Density, mean nearest-neighbour distance and lattice parameter c of crystals of the NiAs type

The density, mean nearest-neighbour distance and lattice parameter c of 8 crystals of the NiAs type, calculated at the PBE+D3(BJ) level with CP2K 2026.2, are listed in the table. Unlike the other quantities, the mean atomic mass is fixed by the chemical formula and requires no calculation.

<table>
<tr><th>crystal</th><th>density (g/cm³)</th><th>mean atomic mass (u)</th><th>mean nearest-neighbour distance (Å)</th><th>c (Å)</th></tr>
<tr><td>InTe</td><td>6.700</td><td>121</td><td>3.11</td><td>7.62</td></tr>
<tr><td>CaSi</td><td>2.353</td><td>34</td><td>3.02</td><td>8.96</td></tr>
<tr><td>InP</td><td>5.784</td><td>73</td><td>2.76</td><td>6.57</td></tr>
<tr><td>CuSn</td><td>7.967</td><td>91</td><td>2.62</td><td>5.04</td></tr>
<tr><td>AlP</td><td>3.076</td><td>29</td><td>2.50</td><td>5.72</td></tr>
<tr><td>InN</td><td>8.047</td><td>64</td><td>2.37</td><td>5.69</td></tr>
<tr><td>GaN</td><td>7.044</td><td>42</td><td>2.15</td><td>5.08</td></tr>
<tr><td>AlN</td><td>4.062</td><td>20</td><td>2.03</td><td>4.84</td></tr>
</table>

As a general tendency, crystals whose lattice parameter c is larger also have a larger mean nearest-neighbour distance. One counterexample is found in InN, whose lattice parameter c is larger than that of CuSn (5.69 Å against 5.04 Å) while its mean nearest-neighbour distance is smaller (2.37 Å against 2.62 Å). The upper end of the lattice parameter c range is occupied by CaSi (8.96 Å) and the lower end by AlN (4.84 Å).